Listed below are 10 crystals that contain nitrogen together with their Poisson's ratio and volume per atom. All values were obtained from PET-MAD-S 1.6 calculations performed in UPET.

| crystal | structure | Poisson's ratio | volume per atom (Å³) |
|---|---|---|---|
| Y5GaN6 | Cm | 0.32 | 16.34 |
| ScAl3In4N8 | Cm | 0.31 | 13.31 |
| Y2ScGaN4 | P2/m | 0.26 | 12.60 |
| MgCd2C3N6 | C2/m | 0.35 | 12.38 |
| ZrHf3N4 | R-3m | 0.25 | 11.77 |
| ZrHf2NbN4 | Cmmm | 0.29 | 11.56 |
| Ta2Nb2CN3 | P3m1 | 0.21 | 11.06 |
| CuAsN2 | I-42d | 0.30 | 11.00 |
| Al2GaN3 | P3m1 | 0.24 | 10.74 |
| TaNbVN3 | P-6m2 | 0.19 | 10.13 |

In general, a higher Poisson's ratio is accompanied by a larger volume per atom, with some exceptions. The tendency does not hold for CuAsN2 and ZrHf3N4. Although the Poisson's ratio of CuAsN2 is higher (0.30 compared with 0.25), its volume per atom, 11.00 Å³, is smaller than that of ZrHf3N4, 11.77 Å³. Of the crystals listed, MgCd2C3N6 has the highest Poisson's ratio (0.35) and TaNbVN3 the lowest (0.19).